**Crystals that contain niobium: formation energy, minimum optical phonon frequency and electron mean free path at 300 K**

Each row of the table belongs to one of 10 crystals that contain niobium and gives formation energy, minimum optical phonon frequency and electron mean free path at 300 K, calculated with PBEsol in the unnamed code.

```json
[
  {"crystal": "ZrNbC2", "structure": "P4/mmm", "formation energy (eV/atom)": -0.78, "min. optical phonon at Γ (cm⁻¹)": 221.3, "electron mean free path at 300 K (nm)": 5.51},
  {"crystal": "TaNbMo4", "structure": "Cmmm", "formation energy (eV/atom)": -0.14, "min. optical phonon at Γ (cm⁻¹)": 163.2, "electron mean free path at 300 K (nm)": 21.26},
  {"crystal": "NbW2Si6", "structure": "C222", "formation energy (eV/atom)": -0.48, "min. optical phonon at Γ (cm⁻¹)": 148.8, "electron mean free path at 300 K (nm)": 8.84},
  {"crystal": "NbRhIr2", "structure": "P4/mmm", "formation energy (eV/atom)": -0.60, "min. optical phonon at Γ (cm⁻¹)": 140.4, "electron mean free path at 300 K (nm)": 16.73},
  {"crystal": "ZrNbMoC2", "structure": "R3m", "formation energy (eV/atom)": -0.56, "min. optical phonon at Γ (cm⁻¹)": 130.4, "electron mean free path at 300 K (nm)": 7.74},
  {"crystal": "NbMoGe4", "structure": "P4/mmm", "formation energy (eV/atom)": -0.31, "min. optical phonon at Γ (cm⁻¹)": 127.1, "electron mean free path at 300 K (nm)": 10.30},
  {"crystal": "ZrTaNb2N4", "structure": "P-6m2", "formation energy (eV/atom)": -1.43, "min. optical phonon at Γ (cm⁻¹)": 101.5, "electron mean free path at 300 K (nm)": 12.62},
  {"crystal": "TaNb3", "structure": "P4/mmm", "formation energy (eV/atom)": 0.00, "min. optical phonon at Γ (cm⁻¹)": 100.3, "electron mean free path at 300 K (nm)": 2.76},
  {"crystal": "NbMo2", "structure": "P4/mmm", "formation energy (eV/atom)": -0.10, "min. optical phonon at Γ (cm⁻¹)": 96.1, "electron mean free path at 300 K (nm)": 16.90},
  {"crystal": "NbAl5Rh4", "structure": "P4/mmm", "formation energy (eV/atom)": -0.93, "min. optical phonon at Γ (cm⁻¹)": 78.0, "electron mean free path at 300 K (nm)": 19.13}
]
```

Comparing the minimum optical phonon frequency with the electron mean free path at 300 K row by row gives no clear pattern. Of the crystals in the table, TaNbMo4 has the longest electron mean free path at 300 K, 21.26 nm, and TaNb3 the shortest electron mean free path at 300 K, 2.76 nm.